# Point defects in crystals that contain aluminium: computed maximum shift of a host atom, outward shift of the neighbours and gap between filled and empty levels

In the following table, 10 point defects in crystals that contain aluminium are compared by their maximum shift of a host atom, outward shift of the neighbours and gap between filled and empty levels, each value calculated with PBE in VASP.

\begin{tabular}{lrrrrr}
\hline
crystal & crystal structure & defect & max. shift of a host atom (Å) & mean outward shift of neighbours (Å) & gap between filled and empty levels (eV) \\
\hline
AlGaO3 & R32 & Ga vacancy, cell of 39 atoms & 0.37 & 0.15 & 0.0 \\
AlGa5As3P3 & Pm & As vacancy (site 2 of 3), cell of 23 atoms & 0.60 & -0.17 & 0.0 \\
Al2GaInO6 & R3 & Al vacancy (site 1 of 2), cell of 39 atoms & 0.28 & 0.22 & 0.0 \\
AlGa3Sb2As2 & R3m & Sb vacancy (next to 4 Ga), cell of 31 atoms & 0.36 & -0.06 & 0.0 \\
Al2In3Sb4As & Cm & Sb-on-In antisite (site 3 of 3), cell of 30 atoms & 0.17 & 0.12 & 0.3 \\
Al2SbAs & R3m & As-on-Sb antisite, cell of 28 atoms & 0.15 & -0.15 & 0.5 \\
Al6Sb2AsP3 & C2 & As-on-Sb antisite, cell of 36 atoms & 0.15 & -0.14 & 0.9 \\
InAlN2 & Pmn2\_1 & Al-on-In antisite, cell of 32 atoms & 0.24 & -0.21 & 1.2 \\
Al3As2P & P3m1 & As-on-P antisite, cell of 24 atoms & 0.07 & 0.06 & 1.3 \\
ScAl2Ga3N6 & P31m & Sc-on-Al antisite, cell of 36 atoms & 0.16 & 0.15 & 2.7 \\
\hline
\end{tabular}

Where the maximum shift of a host atom is larger, the gap between filled and empty levels is mostly smaller. Compared with the As-on-Sb antisite in Al2SbAs, the Al-on-In antisite in InAlN2 has the larger maximum shift of a host atom (0.24 Å against 0.15 Å). Even so, its gap between filled and empty levels is larger: 1.2 eV against 0.5 eV.